# The mean nearest-neighbour distance and band gap of crystals that contain oxygen from calculation

We calculated the mean nearest-neighbour distance and band gap of 9 crystals that contain oxygen with r2SCAN, using GPAW, and collected the results in the table below.

| crystal | mean nearest-neighbour distance (Å) | band gap (eV) |
|---|---|---|
| Sr2NbPbO6 (P4/mmm) | 2.21 | 0.000 |
| HfTiO4 (I-4m2) | 1.99 | 2.636 |
| Mg4ZnO5 (I4/m) | 2.10 | 4.087 |
| ZrHfTeO3 (Pmm2) | 2.18 | 0.918 |
| ZrHfTiO6 (Imm2) | 2.12 | 2.123 |
| BaCaRu2O6 (I-42m) | 2.11 | 0.000 |
| Ba3Ti2TaO9 (P4/mmm) | 2.16 | 0.000 |
| Ca3ZnO4 (Cmmm) | 2.31 | 3.629 |
| BaAl2SnO6 (P4/mmm) | 2.01 | 0.000 |

No clear relation between the band gap and the mean nearest-neighbour distance was found in this table. A mean band gap of 0.000 eV was found for the 3 crystals that contain barium, and one of 2.232 eV for the rest.